# Computed density and volume per atom for crystals that contain germanium

Listed here are 7 crystals that contain germanium together with their density and volume per atom, which were computed with PBE using GPAW.

| crystal | structure | density (g/cm³) | volume per atom (Å³) |
|---|---|---|---|
| Si9GeSn2 | P31m | 3.386 | 23.000 |
| SiGe2 | Cmcm | 4.235 | 22.656 |
| Si3Ge2 | Cm | 3.503 | 21.758 |
| InRh2Ge3 | Fmm2 | 8.687 | 17.157 |
| Ta3Si5Ge | Cm | 9.250 | 15.078 |
| NbW3Si7Ge | I4mm | 8.928 | 14.162 |
| Zr2HfGeO8 | P1 | 6.751 | 11.510 |

There is a general tendency for the volume per atom to be smaller in crystals whose density is higher. This is not without exceptions. Ta3Si5Ge, whose density of 9.250 g/cm³ is higher than that of Zr2HfGeO8 (6.751 g/cm³), has a volume per atom of 15.078 Å³, which is larger than the 11.510 Å³ of Zr2HfGeO8. The higher density of Ta3Si5Ge compared with Zr2HfGeO8, despite its larger volume per atom, follows from its heavier atoms: the mean atomic mass is 83.99 u for Ta3Si5Ge and 46.80 u for Zr2HfGeO8. Since density is mean atomic mass over volume per atom, the heavier atoms outweigh the extra room they take up. The density ranges from 3.386 g/cm³ for Si9GeSn2 up to 9.250 g/cm³ for Ta3Si5Ge.